## Calculated volume per atom, formation energy and density for crystals of space group Cm

PBEsol calculations in VASP 6.6.1 gave the volume per atom, formation energy and density listed here for 13 crystals of space group Cm. The mean atomic mass was not calculated but followed from the formula. Calculations of this kind do not show whether all of these crystals can be made, and some of them exist only on paper.

```
crystal,volume per atom (Å³),mean atomic mass (u),formation energy (eV/atom),density (g/cm³)
GaIn3Bi2Sb2,34.617,134.46,-0.0033,6.4
Hg5Se2S3,26.864,125.71,-0.1813,7.8
Ta4Nb2N3,13.139,105.74,-1.0827,13.4
MnCdTe2,31.713,105.64,-0.1564,5.5
ScNbSiGeTe8,27.345,104.95,-0.3769,6.4
AlGa3Hg2Se4,26.486,95.32,-0.4172,6.0
Zn3CdHg2S6,22.095,75.17,-0.5432,5.6
Al2InAs3,24.521,65.59,-0.3413,4.4
Ga3In3AsP5,23.131,65.29,-0.2503,4.7
Zn5CdSe3S3,21.692,64.37,-0.6986,4.9
NaLaZr2O6,13.899,44.03,-3.2577,5.3
MnZnO2,12.101,38.08,-1.4049,5.2
Sc2HfSiO7,12.923,37.13,-3.3835,4.8
```

In most pairs of crystals, the one with the higher formation energy also had the larger volume per atom. Against this tendency, Ga3In3AsP5 had a higher formation energy than ScNbSiGeTe8 (-0.2503 eV/atom and -0.3769 eV/atom) but a smaller volume per atom (23.131 Å³ and 27.345 Å³). Of the crystals listed, GaIn3Bi2Sb2 had the highest formation energy, -0.0033 eV/atom, and Sc2HfSiO7 the lowest formation energy, -3.3835 eV/atom.